The table lists the volume per atom, density and minimum direct gap of 10 crystals of space group Cm, calculated with SCAN in VASP 6.6.1. The mean atomic mass is not a calculated result. It follows from the formula.

| crystal | volume per atom (Å³) | density (g/cm³) | minimum direct gap (eV) | mean atomic mass (u) |
|---|---|---|---|---|
| Sn4Pb2Se5S | 28.02 | 6.5 | 0.244 | 110 |
| AlInO3 | 11.03 | 5.7 | 2.741 | 38 |
| AlInSe3 | 24.43 | 5.1 | 1.386 | 76 |
| YSc3AlN5 | 11.59 | 4.6 | 1.396 | 32 |
| SiGe | 21.32 | 3.9 | 1.210 | 50 |
| AlInS3 | 20.96 | 3.8 | 2.142 | 48 |
| SiGeN2O | 12.88 | 3.7 | 4.456 | 29 |
| KPTeH2O3 | 16.29 | 3.2 | 3.520 | 31 |
| Si9Sn | 21.22 | 2.9 | 0.726 | 37 |
| Si9Ge | 20.24 | 2.7 | 1.160 | 33 |

- Where the volume per atom is larger, the minimum direct gap is mostly smaller.
- Compare AlInSe3 with Si9Sn: the volume per atom is 24.43 Å³ and 21.22 Å³ respectively, so AlInSe3 has the larger volume per atom, yet its minimum direct gap is larger (1.386 eV against 0.726 eV).
- The tendency also fails for SiGeN2O and AlInO3. Although SiGeN2O has the larger volume per atom of the two (12.88 Å³, against 11.03 Å³ for AlInO3), its minimum direct gap is larger: 4.456 eV as opposed to 2.741 eV.
- The minimum direct gap ranges from 0.244 eV for Sn4Pb2Se5S to 4.456 eV for SiGeN2O.

Whether each of these crystals can be made is not something such calculations reveal, and some are known only on paper.